**Density of states near the Fermi level and density in a set of crystals that contain carbon**

What follows is a table of density of states near the Fermi level and density for 13 crystals that contain carbon, computed with PBEsol in VASP 6.6.1. Keep in mind that the mean atomic mass is simply worked out from the formula.

| crystal | structure | mean atomic mass (u) | DOS within 0.2 eV of the Fermi level (states/eV per atom) | density (g/cm³) |
|---|---|---|---|---|
| Ga2Au2C3 | R3m | 81 | 0.4 | 9.72 |
| Hf4CN3 | Pm-3m | 96 | 0.3 | 13.82 |
| HfTi4C2N3 | R3m | 44 | 0.3 | 7.23 |
| Mn6AlSnC2 | P4/mmm | 50 | 0.8 | 7.54 |
| Ti2Ta2NbC5 | R3m | 61 | 0.3 | 9.59 |
| ZrHf2SiC2 | P3m1 | 83 | 0.3 | 9.59 |
| Hf2Mo3C5 | R-3m | 70 | 0.4 | 10.77 |
| Zr5AlSiC3 | R3m | 55 | 0.3 | 5.78 |
| NbVC | P4/nmm | 52 | 0.4 | 7.22 |
| HfTaC | R3m | 124 | 0.6 | 13.98 |
| Ta3Al2Si2C3 | R3m | 69 | 0.2 | 8.97 |
| Zr3VC4 | Pm-3m | 47 | 0.3 | 6.54 |
| Zr3C2 | P6_3/mmc | 60 | 0.2 | 6.39 |

Of all entries, HfTaC shows the highest density, 13.98 g/cm³, and Zr5AlSiC3 the lowest, 5.78 g/cm³. By and large, the density is higher for crystals whose mean atomic mass is higher.

Compare Zr5AlSiC3 with HfTi4C2N3: Zr5AlSiC3 has the higher mean atomic mass, 55 u against 44 u, while its density of 5.78 g/cm³ is lower than the 7.23 g/cm³ of HfTi4C2N3. Although its atoms are heavier, Zr5AlSiC3 is less dense than HfTi4C2N3, because they take up more room: 15.714 Å³ per atom against 10.009 Å³. Density is mean atomic mass over volume per atom, so the extra space outweighs the extra mass. For the 5 entries that contain hafnium, the mean density comes to 11.08 g/cm³. The remaining crystals average 7.72 g/cm³.